# Calculated elastic constant C11 and volume per atom for crystals that contain tin

For 16 crystals that contain tin, elastic constant C11 and volume per atom were calculated with MACE-MPA-0+D3(BJ) using MACE 0.3.16. The results are tabulated below.

```
crystal            structure  C11 (GPa)  volume per atom (Å³)
Zr2HfSnO8                I-4     436.95                  11.5
MgZn3Si2Sn2O12            R3     311.74                  10.3
MgZnSn2O6                 R3     283.88                  11.5
ZnAl2SnO6              P-3m1     282.90                  11.2
ZrNiSn          half-Heusler     243.91                  18.8
PtSnS4                 P-3m1     154.26                  20.7
TiSnS4                  P3m1     139.67                  20.6
Sn4SeS7                 P3m1     135.15                  22.6
TiSn2SeS5               P3m1     128.80                  21.7
SnSiO4                 P-3m1     116.26                  22.1
TiSn3Se5S3              P3m1     108.15                  23.4
Ba3SnO5               I4/mcm      97.99                  18.7
TiSn3Se8               P-3m1      96.62                  24.8
SnSe2              CdI2 type      91.61                  25.8
ZnSnSe2                  R3m      66.59                  26.8
SnSb2O6                   R3      61.35                  15.0
```

The elastic constant C11 and the volume per atom largely run against each other: a higher elastic constant C11 usually comes with a smaller volume per atom. Against this tendency, Sn4SeS7 has a higher elastic constant C11 than SnSb2O6 (135.15 GPa against 61.35 GPa) and still a larger volume per atom (22.6 Å³ against 15.0 Å³). Zr2HfSnO8 has the highest elastic constant C11 in the table, 436.95 GPa. The lowest elastic constant C11, 61.35 GPa, belongs to SnSb2O6.

Calculations of this kind do not show whether all of these crystals can be made, and some exist only on paper.